## Outward shift of the neighbours and defect formation energy for a set of point defects in crystals that contain sulfur

Listed below are the outward shift of the neighbours and defect formation energy of 11 point defects in crystals that contain sulfur, as calculated with PBE+D3(BJ) in Quantum ESPRESSO 7.5.

| crystal | crystal structure | defect | mean outward shift of neighbours (Å) | defect formation energy (eV) |
|---|---|---|---|---|
| GaIn2S4 | P3m1 | In vacancy (4-fold site), cell of 27 atoms | -0.298 | -0.82 |
| GeSnS4 | P3m1 | Sn-on-Ge antisite, cell of 24 atoms | 0.098 | -0.60 |
| SnSeS | P3m1 | Se vacancy (site 1 of 4), cell of 35 atoms | 0.056 | 1.30 |
| SnS2 | CdI2 type | S vacancy, −1.2% biaxial strain in the (0001) plane, cell of 26 atoms | 0.022 | 2.04 |
| GaIn3Se3S | P3m1 | Se vacancy (site 1 of 3), cell of 31 atoms | -0.283 | 2.06 |
| In4Se3S | P3m1 | Se vacancy (site 2 of 3), cell of 31 atoms | -0.271 | 2.24 |
| CuBiSCl2 | Cmcm | Bi-on-S antisite, cell of 30 atoms | 0.351 | 2.31 |
| In2SeS | R3m | S vacancy, cell of 27 atoms | -0.282 | 2.56 |
| Ga4Se3S | P3m1 | Ga-on-Se antisite (site 1 of 3), cell of 32 atoms | 0.026 | 2.93 |
| Al4TeSe2S | P3m1 | Se vacancy (site 1 of 2), cell of 31 atoms | -0.225 | 3.50 |
| AlPS4 | P222 | P vacancy (site 2 of 2), cell of 23 atoms | -0.316 | 4.23 |

In this table, outward shift of the neighbours and defect formation energy show no clear relation. The 4 crystals that contain indium have a mean outward shift of the neighbours of -0.283 Å. For the others, the mean is 0.002 Å. Of all entries, the Bi-on-S antisite in CuBiSCl2 has the largest outward shift of the neighbours (0.351 Å) and the P vacancy in AlPS4 the smallest (-0.316 Å). For the defects, which are all neutral, energies are given relative to the pure elements as the source and sink of atoms.